# Calculated gap between filled and empty levels, defect formation energy and maximum shift of a host atom of tungsten vacancies

In this table, 6 tungsten vacancies appear with their gap between filled and empty levels, defect formation energy and maximum shift of a host atom. None of the numbers were measured. All were calculated with PBE in VASP.

\begin{tabular}{lrrrrr}
\hline
crystal & crystal structure & defect & gap between filled and empty levels (eV) & defect formation energy (eV) & max. shift of a host atom (Å) \\
\hline
WSi2 & P6\_222 & W vacancy, cell of 26 atoms & 0.000 & 1.9 & 0.1 \\
WTe2 & – & W vacancy, sheet, cell of 35 atoms & 0.000 & 3.1 & 0.2 \\
HfWO5 & Pmma & W vacancy, cell of 27 atoms & 0.000 & 16.2 & 0.4 \\
Li2NiW2O8 & P-1 & W vacancy, cell of 25 atoms & 0.099 & 13.5 & 0.5 \\
MgZnW2O8 & P2 & W vacancy (site 2 of 2), cell of 23 atoms & 0.413 & 12.6 & 1.7 \\
WS3 & P4/ncc & W vacancy, cell of 31 atoms & 0.318 & 3.3 & 2.7 \\
\hline
\end{tabular}

As a tendency, gap between filled and empty levels and maximum shift of a host atom rise together. Entries with a larger gap between filled and empty levels generally show a larger maximum shift of a host atom. Not every pair follows this. The W vacancy in MgZnW2O8 has a larger gap between filled and empty levels than the W vacancy in WS3, 0.413 eV against 0.318 eV, yet its maximum shift of a host atom is smaller: 1.7 Å against 2.7 Å. The defects are neutral, and their energies are for atoms exchanged with the pure elements.